The table collects the calculated mean nearest-neighbour distance and band gap of 8 crystals of space group Imm2, obtained with PBE+D3 as implemented in SIESTA.

| crystal | mean nearest-neighbour distance (Å) | band gap (eV) |
|---|---|---|
| Ba3In2Se3O3 | 2.48 | 0.4 |
| In3SbAsP | 2.67 | 0.0 |
| ZnHg2Te3 | 2.73 | 0.0 |
| Ga3SbAsP | 2.49 | 0.2 |
| Al3SbAsP | 2.49 | 1.2 |
| Ba3In2S3O3 | 2.43 | 0.6 |
| Al3As2P | 2.41 | 1.5 |
| Al5P4N | 2.20 | 0.6 |

The largest mean nearest-neighbour distance in the table is found for ZnHg2Te3 (2.73 Å), and the smallest mean nearest-neighbour distance for Al5P4N (2.20 Å). Crystals with a larger band gap tend to have a smaller mean nearest-neighbour distance. The tendency does not hold for Al3SbAsP and Ba3In2Se3O3. With a band gap of 1.2 eV, Al3SbAsP exceeds Ba3In2Se3O3 (0.4 eV), but its mean nearest-neighbour distance, 2.49 Å, is larger than that of Ba3In2Se3O3, 2.48 Å.